### Effective electron mass, mean nearest-neighbour distance and minimum direct gap of crystals of space group P-6m2

In the table, 8 crystals of space group P-6m2 are given with their effective electron mass, mean nearest-neighbour distance and minimum direct gap, which were obtained from LDA calculations in VASP.

```
crystal    electron mass (mₑ)  mean nearest-neighbour distance (Å)  minimum direct gap (eV)
Sr2IBr3                  0.40                                2.936                    2.925
AlGaIn2O6                0.25                                1.947                    2.378
NaZnCO3F                 0.43                                1.611                    2.108
KCdCO3F                  0.41                                1.739                    2.003
WMoSe2S2                 0.48                                2.450                    1.246
NaNbSeS                  0.50                                2.590                    0.923
AlBAsN                   0.14                                1.867                    0.569
AlGaIn2S6                0.10                                2.411                    0.425
```

When the mean nearest-neighbour distance and the effective electron mass are compared across the table, no consistent relation is found.